## A comparison of Debye temperature, lattice parameter a and elastic constant C12 across crystals with the fcc structure

The table below lists the Debye temperature, lattice parameter a and elastic constant C12 of 6 crystals with the fcc structure, all calculated with optB88-vdW in SIESTA 5.4.2.

```
crystal,elastic Debye temperature (K),a (Å),C12 (GPa)
Ir,405.33,3.886,234
Ru,533.42,3.823,225
Pt,201.83,3.981,223
La,154.95,5.235,23
Pm,176.80,5.096,35
Ni,492.04,3.503,189
```

Crystals whose Debye temperature is higher mostly turn out to have a higher elastic constant C12 as well. Ru and Ir are a case where the tendency fails, since Ru has the higher Debye temperature (533.42 K compared with 405.33 K) but an elastic constant C12 that is lower (225 GPa compared with 234 GPa).